Computed band gaps of crystals of space group C2/m that contain nitrogen

What you see in the table are the band gaps of 8 crystals of space group C2/m that contain nitrogen, calculated with LAK using VASP 6.6.1. These calculations use structures that were relaxed with a different method, PBE. The mean atomic mass is just the formula's atomic masses averaged, so it is not an output of the calculations.

```
crystal     mean atomic mass (u)  band gap (eV)
Sr2LaTaN4                  68.89           0.67
TiInN2                     47.68           0.00
HfTiVN3                    53.22           0.00
Hf5C2N3                    95.85           0.00
ScAlN2                     24.99           1.47
YSc2InN4                   43.71           1.55
Sc2Al3InN6                 30.81           2.85
Zr2Hf3N5                   78.80           0.00
```

- In general, a larger band gap comes with a lower mean atomic mass in this table, with some exceptions.
- Not every pair fits. For Sr2LaTaN4 the band gap is 0.67 eV and for TiInN2 it is 0.00 eV, so Sr2LaTaN4 is ahead there. Its mean atomic mass, however, is higher: 68.89 u for Sr2LaTaN4, 47.68 u for TiInN2.
- If we split the table, the 3 crystals that contain scandium average 1.96 eV in band gap, and the others average 0.13 eV.

Keep in mind that a calculation of this kind cannot show whether each of these crystals can actually be made. Some of them exist only on paper.